### Calculated ionisation energy, minimum direct gap and electron affinity of films with (100) faces

For 11 films with (100) faces, the ionisation energy, minimum direct gap and electron affinity were calculated with LDA in CP2K and are given below. The structures used here come from an earlier relaxation with PBEsol.

| crystal | crystal structure | film | ionisation energy (eV) | minimum direct gap (eV) | electron affinity (eV) |
|---|---|---|---|---|---|
| ZrSe2(100) | P2_1/c | 19.2 Å | 5.73 | 0.217 | 5.5 |
| GaIn2As3(100) | I-4m2 | 6.3 Å | 4.94 | 0.674 | 4.7 |
| Al5As4P(100) | I-4 | 4.5 Å | 5.65 | 0.699 | 5.0 |
| Si2Ge3Sn(100) | I-4m2 | 6.1 Å, H-capped | 4.35 | 1.095 | 3.3 |
| Ag2S(100) | Cmcm | 7.0 Å | 5.30 | 1.142 | 4.7 |
| Ga3Bi2P(100) | Imm2 | 4.2 Å | 4.91 | 1.293 | 3.9 |
| InAlN2(100) | Pmn2_1 | 6.6 Å | 5.86 | 1.304 | 4.6 |
| TiO2(100) | P4_2/mnm | 6.9 Å | 8.08 | 2.032 | 6.0 |
| Ga2O3(100) | – | 12 Å, Ga at the surface | 7.47 | 2.085 | 5.4 |
| GaAlN2(100) | Pmn2_1 | 6.3 Å | 6.16 | 2.317 | 3.8 |
| ScGaO3(100) | C2/m | 12.5 Å | 6.87 | 3.443 | 3.4 |

The highest ionisation energy belongs to TiO2(100) and the lowest ionisation energy to Si2Ge3Sn(100). A larger minimum direct gap mostly goes with a higher ionisation energy. Compare Ga3Bi2P(100) and ZrSe2(100): minimum direct gap 1.293 eV and 0.217 eV, ionisation energy 4.91 eV and 5.73 eV. Despite the larger minimum direct gap, Ga3Bi2P(100) has the lower ionisation energy. Splitting the table into the 3 crystals that contain oxygen and the rest gives mean ionisation energies of 7.47 eV and 5.36 eV.